# Values of density and mean nearest-neighbour distance in a set of crystals that contain silver

Below are PBE+SOC values of density and mean nearest-neighbour distance for 7 crystals that contain silver, all calculated with the unnamed code.

```
crystal,density (g/cm³),mean nearest-neighbour distance (Å)
LaAgO2 (R-3m),5.866,2.15
AgAu3 (Cu3Au type),16.370,2.93
NaAgTe (P4/nmm),5.451,3.03
Y6ZnAg (P-6m2),5.348,3.28
LiY6Ag (P-6m2),4.688,3.36
Y6MgAg (P-6m2),4.772,3.37
CaY6Ag (P-6m2),4.561,3.48
```

The mean nearest-neighbour distance is usually smaller where the density is higher. Compared with LaAgO2, AgAu3 has a higher density (16.370 g/cm³ versus 5.866 g/cm³) and yet a larger mean nearest-neighbour distance (2.93 Å versus 2.15 Å). The mean nearest-neighbour distance is largest for CaY6Ag, at 3.48 Å, and smallest for LaAgO2, at 2.15 Å.